This table collects calculated lattice parameter c, band gap and volume per atom for 7 crystals of space group P3m1 that contain bromine, obtained with PBEsol in the unnamed plane-wave code.

```
crystal   c (Å)  band gap (eV)  volume per atom (Å³)
Li2BrCl   6.403          5.030                 22.27
LiCuIBr   6.744          1.724                 25.78
LiCuBrCl  6.415          1.273                 20.83
LiCuHBr   5.883          0.904                 14.41
Cu2IBr    6.680          0.572                 24.05
CuAgBr2   7.011          0.346                 24.84
LiCuBrF   4.772          0.213                 17.42
```

Of all entries, LiCuIBr has the largest volume per atom, 25.78 Å³, and LiCuHBr the smallest, 14.41 Å³. As a tendency, the volume per atom grows with the lattice parameter c across these crystals. Compare LiCuBrCl and Li2BrCl: the lattice parameter c is 6.415 Å for LiCuBrCl and 6.403 Å for Li2BrCl, yet the volume per atom of LiCuBrCl, 20.83 Å³, is smaller than that of Li2BrCl, 22.27 Å³. Measured band gaps are usually larger than those obtained with PBEsol.